**Overview of crystals that contain sulfur with calculated band gaps**

The table lists the band gaps of 10 crystals that contain sulfur, calculated with PW91 in PySCF 2.15.1. Before these calculations, we relax all crystal structures with PBEsol. The mean atomic mass column derives from the formula of each crystal, not from the calculations.

```
crystal  structure  band gap (eV)  mean atomic mass (u)
Pb4Se3S       Imma           0.28                 137.2
Hg2SeS        P3m1           0.00                 128.1
Tl3AsS3        R3m           0.72                 112.0
SmS      rock salt           0.00                  91.2
LaS      rock salt           0.00                  85.5
InBiS3         R3c           1.35                  84.0
GaBiS3         R3c           0.88                  75.0
AlBiS3         R3c           1.35                  66.4
Zn2SeS        P3m1           1.45                  60.4
Li3BiS3        R3c           2.54                  46.6
```

With only one element exchanged down its group, the band gap changes direction along the way: AlBiS3 1.35 eV, GaBiS3 0.88 eV, InBiS3 1.35 eV. Crystals with a larger band gap mostly have a lower mean atomic mass. The tendency does not hold between Pb4Se3S and SmS: the band gap is 0.28 eV for Pb4Se3S and 0.00 eV for SmS, but the mean atomic mass is 137.2 u for Pb4Se3S and 91.2 u for SmS, so Pb4Se3S has the higher mean atomic mass. Likewise, Tl3AsS3 reaches a larger band gap than LaS, 0.72 eV compared with 0.00 eV, while its mean atomic mass is higher, with 112.0 u for Tl3AsS3 and 85.5 u for LaS.